## Distance to the site's neighbours, change in volume per atom and substitution energy for a set of potassium-doped crystals

For 6 potassium-doped crystals, distance to the site's neighbours, change in volume per atom and substitution energy were computed at the PET-OMat-S level using UPET 0.3.1 and are summarized in the table.

| crystal | crystal structure | defect | mean distance to neighbours (Å) | change in volume (%) | substitution energy (eV) |
|---|---|---|---|---|---|
| BaSrPt2As2 | P-3m1 | K-doped, cell of 24 atoms | 3.52 | -0.15 | 1.7 |
| Ca5P8 | C2/m | K-doped, cell of 26 atoms | 3.18 | 1.87 | 2.3 |
| Ba2LaCu3O6 | P4/mmm | K-doped, cell of 24 atoms | 2.90 | -1.12 | 3.1 |
| CsF | rock salt | K-doped, cell of 32 atoms | 2.88 | -1.90 | 0.0 |
| SrTiO3 | I4/mcm | K-doped, cell of 40 atoms | 2.84 | 0.28 | 3.9 |
| HfSiO4 | I4_1/amd | K-doped, cell of 48 atoms | 2.54 | 4.39 | 14.0 |

- In most cases the substitution energy is higher where the change in volume per atom is larger.
- Compared with K-doped Ba2LaCu3O6, K-doped BaSrPt2As2 has a larger change in volume per atom (-0.15 % against -1.12 %), while its substitution energy is lower (1.7 eV against 3.1 eV).
- Among the listed crystals, change in volume per atom is largest for K-doped HfSiO4 (4.39 %) and smallest for K-doped CsF (-1.90 %).